Below you'll find the band gaps of 17 crystals that contain germanium. Everything was calculated in VASP at the DD-RSH-CAM level. The structures themselves were relaxed beforehand with r2SCAN. The mean atomic mass is fixed by the formula alone and isn't an output of the calculations.

```
crystal      structure  mean atomic mass (u)  band gap (eV)
Ge2PN3            P2_1                  36.4            1.9
SiGe3O8           Pmmm                  31.2            6.3
GeSe2            I-42d                  76.9            2.8
Al2GeSe          I-42d                  51.4            1.9
MgGeP2           I-42d                  39.7            2.2
Ge2N2O          Cmc2_1                  37.9            5.8
ZnGeO3             R-3                  37.2            6.0
MgGeAs2          I-42d                  61.7            1.5
Si2GeSn3N8          Cm                  42.6            2.7
Li8GeSnO8         Amm2                  20.8            7.1
Mg2Ge2AsP3          C2                  45.2            2.1
MgGeAsP     I2_12_12_1                  50.7            2.0
TiGe3O8           Pmmm                  32.8            4.5
Ge3SnO8           Pmmm                  38.7            4.7
Mg2Ge2As3P          C2                  56.2            1.8
SiGeN2O           P2_1                  28.9            7.0
CdGeO3             R-3                  46.6            4.6
```

Of all the crystals listed, Li8GeSnO8 comes out with the largest band gap, 7.1 eV, while MgGeAs2 has the smallest, 1.5 eV. Band gap and mean atomic mass mostly pull in opposite directions in this table. CdGeO3 and Ge2PN3 don't follow the trend. The band gap of CdGeO3 is 4.6 eV, that of Ge2PN3 1.9 eV, yet CdGeO3 has the higher mean atomic mass: 46.6 u against 36.4 u. Likewise, for GeSe2 and MgGeAsP the band gap is larger for GeSe2 (2.8 eV vs. 2.0 eV), while the mean atomic mass of GeSe2 is higher, 76.9 u against 50.7 u. Of the crystals listed, 8 contain oxygen. Their band gap averages 5.8 eV, against 2.1 eV for the remaining ones.